### Computed surface energy and mean nearest-neighbour distance of films that contain vanadium

I ran PET-MAD-S 1.6 calculations in UPET for 8 films that contain vanadium, and the table gives the resulting surface energy and mean nearest-neighbour distance.

| crystal | crystal structure | film | surface energy (J/m²) | mean nearest-neighbour distance (Å) |
|---|---|---|---|---|
| TaVN2(11-20) | P-6m2 | 7.2 Å | 3.35 | 2.034 |
| TaNb3V2C6(100) | C2/m | 9.2 Å | 3.33 | 2.096 |
| Ta2V(110) | I4/mmm | 11.2 Å | 2.64 | 2.635 |
| Ta2VSi6(001) | C222 | 19.6 Å | 2.37 | 2.514 |
| VWCN(11-20) | R3m | 9.1 Å | 2.35 | 1.990 |
| ZrVN2(10-10) | R-3m | 3.6 Å | 2.09 | 1.985 |
| VO2(001) | rutile | 4.1 Å | 1.53 | 1.803 |
| CaV2O6(110) | C2/m | 10.4 Å | 0.55 | 1.753 |

On the whole, the mean nearest-neighbour distance follows the surface energy: where the surface energy is higher, the mean nearest-neighbour distance is usually larger too. One departure from the trend: TaVN2(11-20) has a higher surface energy than Ta2V(110) (3.35 J/m² versus 2.64 J/m²), while its mean nearest-neighbour distance is smaller (2.034 Å versus 2.635 Å).

The mean nearest-neighbour distance ranges from 1.753 Å for CaV2O6(110) to 2.635 Å for Ta2V(110). Ta2VSi6(001) and VWCN(11-20) have nearly the same surface energy (2.37 J/m² and 2.35 J/m²), but clearly different mean nearest-neighbour distances (2.514 Å and 1.990 Å).